**Calculated ionisation energy, mean nearest-neighbour distance and minimum direct gap for films that contain sodium**

The table below lists the ionisation energy, mean nearest-neighbour distance and minimum direct gap of 11 films that contain sodium, which I calculated with PBEsol in the unnamed code.

```
crystal         crystal structure    film  ionisation energy (eV)  mean nearest-neighbour distance (Å)  minimum direct gap (eV)
NaMgF3(001)                  Pnma  10.7 Å                    7.98                                2.024                    5.912
KNa2Cl3(010)                 Immm  14.8 Å                    6.44                                2.837                    4.932
Na3I2Br(11-20)              P-6m2   4.3 Å                    6.56                                2.924                    4.142
NaPN2(110)                  I-42d  10.5 Å                    5.22                                1.804                    3.237
Na5LiC6(010)                 Imm2  18.2 Å                    4.69                                1.880                    3.203
Na2Be2O3(001)              P2_1/c   9.8 Å                    4.74                                1.779                    3.157
NaTaO3(11-20)                 R3c  11.0 Å                    6.54                                1.981                    3.037
NaBiS2(11-20)                R-3m   4.0 Å                    4.88                                2.569                    2.540
Na3Ag2Cl5(010)               Immm  11.0 Å                    5.18                                2.710                    2.049
NaCdSb(010)                  Pnma   4.7 Å                    3.85                                2.883                    0.622
NaAuSe(11-20)            P6_3/mmc   4.4 Å                    3.62                                2.565                    0.483
```

The minimum direct gap ranged from 0.483 eV for NaAuSe(11-20) up to 5.912 eV for NaMgF3(001). Crystals with a larger minimum direct gap mostly had a higher ionisation energy as well. One exception was Na5LiC6(010): its minimum direct gap was larger than that of Na3Ag2Cl5(010) (3.203 eV against 2.049 eV), yet its ionisation energy was lower (4.69 eV against 5.18 eV). Another exception was NaPN2(110). Its minimum direct gap of 3.237 eV was larger than the 3.037 eV of NaTaO3(11-20), but its ionisation energy, 5.22 eV, was lower than the 6.54 eV of NaTaO3(11-20).